**Crystals of four elements: mean nearest-neighbour distance and density**

I used UPET with PET-OMat-S to calculate the mean nearest-neighbour distance and density of 14 crystals of four elements, and the table lists the results. The mean atomic mass in the table is not a result of the calculations but follows from the chemical formula.

| crystal | mean nearest-neighbour distance (Å) | mean atomic mass (u) | density (g/cm³) |
|---|---|---|---|
| ZrHfPt2Ge2 (P-4m2) | 2.676 | 134.2 | 11.277 |
| MgZn2Pb3Te6 (P3m1) | 2.881 | 128.5 | 5.575 |
| Cs2GeSnI6 (P4/m) | 3.239 | 121.9 | 4.392 |
| SnPbTeS (P4/mmm) | 3.107 | 121.4 | 6.649 |
| SrPdPtAs2 (P4/nmm) | 2.714 | 107.8 | 8.752 |
| Ni2Pt2SiGe (P-6m2) | 2.449 | 101.4 | 12.665 |
| In4Ni6AuPd (Pmm2) | 2.563 | 92.9 | 9.130 |
| TiTaAlC (P6_3mc) | 2.321 | 67.0 | 7.794 |
| Cd2Co3Ni3N2 (P-4m2) | 2.087 | 60.6 | 8.754 |
| Ti3Al2Mo3C4 (P-3m1) | 2.223 | 44.5 | 5.879 |
| SrLi2SnS4 (I-42m) | 2.517 | 43.6 | 3.179 |
| Ti2NiCuO6 (R3) | 1.920 | 31.4 | 5.004 |
| LiMn2CuO4 (P-1) | 1.848 | 30.5 | 4.196 |
| MgZrB2O6 (R-3) | 1.538 | 23.3 | 3.807 |

Crystals with a higher mean atomic mass mostly have a larger mean nearest-neighbour distance as well. ZrHfPt2Ge2 does not fit this tendency: its mean atomic mass is higher than that of SnPbTeS (134.2 u against 121.4 u), yet its mean nearest-neighbour distance is smaller (2.676 Å against 3.107 Å). The mean nearest-neighbour distance ranges from 1.538 Å for MgZrB2O6 to 3.239 Å for Cs2GeSnI6.